# Calculated minimum optical phonon frequency, volume per atom and maximum zone-centre phonon frequency without LO shift of crystals that contain mercury

For 10 crystals that contain mercury, the minimum optical phonon frequency, volume per atom and maximum zone-centre phonon frequency without LO shift given below were calculated with PBE using VASP.

| crystal | structure | min. optical phonon at Γ (cm⁻¹) | volume per atom (Å³) | max. phonon at Γ, no LO shift (cm⁻¹) |
|---|---|---|---|---|
| TlHgCl3 | cubic perovskite | -44.0 | 30.34 | 215.8 |
| Cd5HgTe4Se2 | P3m1 | 14.9 | 34.20 | 178.4 |
| Hg2TeS | P-4m2 | 17.6 | 31.76 | 194.3 |
| Hg3S2Cl2 | I2_13 | 18.4 | 27.89 | 298.5 |
| CdHgTeS | P3m1 | 22.6 | 31.52 | 239.4 |
| Zn2HgTe2S | P3m1 | 24.2 | 28.57 | 281.9 |
| Cd2HgSe2S | I-4m2 | 24.8 | 28.85 | 237.6 |
| Cd4HgS5 | I-4m2 | 27.8 | 26.28 | 275.1 |
| ZnHgSeS | Pmm2 | 34.8 | 25.12 | 248.3 |
| AgHgO | half-Heusler | 94.2 | 17.28 | 122.1 |

The volume per atom broadly runs against the minimum optical phonon frequency: crystals whose minimum optical phonon frequency is higher mostly have a smaller volume per atom. The tendency does not hold for Hg2TeS and TlHgCl3: the minimum optical phonon frequency of Hg2TeS is higher (17.6 cm⁻¹ against -44.0 cm⁻¹), while its volume per atom is larger (31.76 Å³ against 30.34 Å³). Averaged over the 4 crystals that contain tellurium, the volume per atom is 31.51 Å³, compared with 25.96 Å³ for the rest.

Negative values among the tabulated phonon frequencies correspond to imaginary modes, meaning that the structure in this form is not stable.